### Results for films that contain scandium: ionisation energy and band gap

Using the unnamed code at the r2SCAN level, we calculated the ionisation energy and band gap of 11 films that contain scandium. The results are tabulated below.

\begin{tabular}{lrrrr}
\hline
crystal & crystal structure & film & ionisation energy (eV) & band gap (eV) \\
\hline
ScAlN2(110) & P4/mmm & 12.9 Å & 3.749 & 1.621 \\
GdScO3(11-20) & – & 7 Å, Sc at the surface & 5.225 & 3.172 \\
ScVO4(101) & I4\_1/a & 13.2 Å & 6.775 & 2.890 \\
ScAlGaN3(11-20) & P3m1 & 4.8 Å & 4.595 & 1.729 \\
Sc6TeO12(11-20) & R-3 & 9.2 Å & 5.463 & 3.794 \\
ScGaN2(10-10) & R-3m & 4.5 Å & 3.015 & 0.229 \\
ScInCdO4(11-20) & R3m & 8.7 Å & 5.642 & 2.000 \\
Sc3GaIn2N6(010) & C2/m & 14.4 Å & 4.166 & 0.955 \\
YSc2InN4(100) & I-4m2 & 4.6 Å & 3.648 & 1.291 \\
Sc5AlN6(100) & C2/m & 19.9 Å & 3.458 & 0.470 \\
ScN(001) & rock salt & 6.7 Å & 3.627 & 0.543 \\
\hline
\end{tabular}

The ionisation energy and the band gap broadly move together: crystals with a higher ionisation energy mostly show a larger band gap. For ScVO4(101) and Sc6TeO12(11-20) the pattern is reversed: ScVO4(101) has the higher ionisation energy (6.775 eV vs 5.463 eV) but the smaller band gap (2.890 eV vs 3.794 eV).